## Band gap and volume per atom of crystals that contain sodium: calculated values

Calculations with rSCAN in GPAW 26.7.0 gave the band gap and volume per atom for 14 crystals that contain sodium, which are tabulated below.

```
crystal                    band gap (eV)  volume per atom (Å³)
Na2O (antifluorite)                2.569                 13.89
NaTi2SbC (P4/mmm)                  0.000                 16.36
NaTi2PC (P4mm)                     0.000                 19.06
NaGe3 (Cu3Au type)                 0.000                 19.19
NaMoS3 (cubic perovskite)          0.000                 21.00
Na3SbS4 (I-43m)                    2.444                 23.02
NaInSe2 (R-3m)                     1.475                 24.02
Na2GeS3 (Cmc2_1)                   2.849                 24.95
NaIn3 (Cu3Au type)                 0.000                 25.08
Na2Se (antifluorite)               2.570                 26.13
NaLiZn3Te4 (P-43m)                 1.728                 27.63
KNa2Sb (Heusler)                   1.339                 28.76
NaPb3 (Cu3Au type)                 0.000                 29.40
Na3Sb (P6_3/mmc)                   0.841                 29.43
```

Among these crystals, the volume per atom was largest for Na3Sb, with 29.43 Å³, and smallest for Na2O, with 13.89 Å³. Within this set of crystals, the volume per atom showed no clear dependence on the band gap. For Na2O and Na2Se, the band gap was almost equal (2.569 eV against 2.570 eV), whereas the volume per atom differed clearly (13.89 Å³ against 26.13 Å³).